**Worked example: formation energy, density and mean nearest-neighbour distance of crystals that contain magnesium**

This exercise uses 9 crystals that contain magnesium. Their formation energy, density and mean nearest-neighbour distance come from calculations with PET-OMat-S in UPET 0.3.1. The mean atomic mass needs no calculation of the crystal. The formula is enough.

| crystal | structure | formation energy (eV/atom) | mean atomic mass (u) | density (g/cm³) | mean nearest-neighbour distance (Å) |
|---|---|---|---|---|---|
| Mg2Si2AsP3 | C2 | -0.40 | 34.1 | 2.587 | 2.3500 |
| LiMg14Sn | Amm2 | -0.05 | 29.1 | 2.145 | 3.1500 |
| LiMgCd | half-Heusler | 0.07 | 47.9 | 3.435 | 2.8252 |
| MgMnSe2 | Cm | -0.83 | 59.3 | 3.737 | 2.5599 |
| MgRhAs2 | R3m | -0.08 | 69.3 | 4.856 | 2.4226 |
| Mg6AgSb | Amm2 | -0.09 | 46.9 | 3.501 | 2.9555 |
| TmMg | CsCl type | -0.06 | 96.6 | 6.101 | 3.2448 |
| Rb2MgZnH6 | Fm-3m | -0.13 | 26.7 | 3.342 | 2.1454 |
| MgTi | CsCl type | 0.24 | 36.1 | 3.182 | 2.9030 |

- TmMg has the highest density in the table, 6.101 g/cm³. The lowest density belongs to LiMg14Sn, with 2.145 g/cm³.
- The density and the mean atomic mass mostly rise together. A crystal with a higher density usually has a higher mean atomic mass.
- Compare Rb2MgZnH6 and Mg2Si2AsP3. The density is higher for Rb2MgZnH6, 3.342 g/cm³ against 2.587 g/cm³. Still, the mean atomic mass of Rb2MgZnH6 is lower, 26.7 u against 34.1 u.
- Density equals mean atomic mass divided by volume per atom. For Mg2Si2AsP3 the volume per atom is 21.87 Å³. For Rb2MgZnH6 it is 13.25 Å³. This difference outweighs the heavier atoms of Mg2Si2AsP3, and so Mg2Si2AsP3 is less dense.